Point defects in crystals that contain titanium and their calculated gap between filled and empty levels and maximum atomic spin moment

Calculations with AM05 in SIESTA 5.4.2 supply the gap between filled and empty levels and maximum atomic spin moment of 6 point defects in crystals that contain titanium, and these values make up the table below. The crystal structures used here had previously been relaxed with r2SCAN.

```
crystal    crystal structure                               defect  gap between filled and empty levels (eV)  max. spin moment of an atom (μB)
La2Ti2O7              Cmc2_1            V-doped, cell of 44 atoms                                       0.3                             0.828
TiVO3                    R3c           Mn-doped, cell of 40 atoms                                       0.3                             4.192
Ti2GaCuO6                 R3           Pd-doped, cell of 40 atoms                                       0.0                             0.660
TiZnO3                   R-3         Zn vacancy, cell of 39 atoms                                       0.0                             0.145
HfTiO4               P-42_1m           Cl-doped, cell of 24 atoms                                       0.0                             0.348
Li2TiO3                 C2/c  Li-on-Ti antisite, cell of 36 atoms                                       0.0                             0.602
```

On the whole, crystals with a larger gap between filled and empty levels also have a larger maximum atomic spin moment. Of the crystals in the table, Mn-doped TiVO3 has the largest maximum atomic spin moment, at 4.192 μB, and the Zn vacancy in TiZnO3 the smallest, at 0.145 μB.